**Calculated densities of states near the Fermi level for crystals that contain carbon**

In this example, CP2K and LDA were used to calculate the densities of states near the Fermi level for 12 crystals that contain carbon, and the results are collected in the table below. As a preparation step, all crystal structures were relaxed with PBEsol. Unlike the other columns, the mean atomic mass comes from the formula alone, not from the calculations.

```
crystal,DOS within 0.2 eV of the Fermi level (states/eV per atom),mean atomic mass (u)
Si4GeC5 (R3m),0.185,25
Ti4CN3 (R-3m),0.358,31
Zr2TiC (P6_3/mmc),0.635,61
Ti2GaC (P6_3/mmc),0.334,44
VMoC (I-4m2),0.698,53
Ti5Al2C3 (R-3m),0.332,33
Ti3CrC2N2 (Cmmm),0.570,31
Zr3CN (R-3),0.723,60
Mg2Co3Ni3C2 (P-4m2),0.609,43
Fe2C (Pnnm),0.795,41
Ti3CN2 (P-3m1),0.367,31
Si3GeC2 (I-4m2),0.189,30
```

Next, compare density of states near the Fermi level and mean atomic mass. In this table, a higher density of states near the Fermi level usually goes along with a higher mean atomic mass. Exceptions do occur, such as Ti3CrC2N2 compared with Ti2GaC. With 0.570 states/eV per atom against 0.334 states/eV per atom, Ti3CrC2N2 has the higher density of states near the Fermi level, but its mean atomic mass (31 u) is lower than that of Ti2GaC (44 u). Among these crystals, Fe2C has the highest density of states near the Fermi level (0.795 states/eV per atom). The lowest value, 0.185 states/eV per atom, is found for Si4GeC5.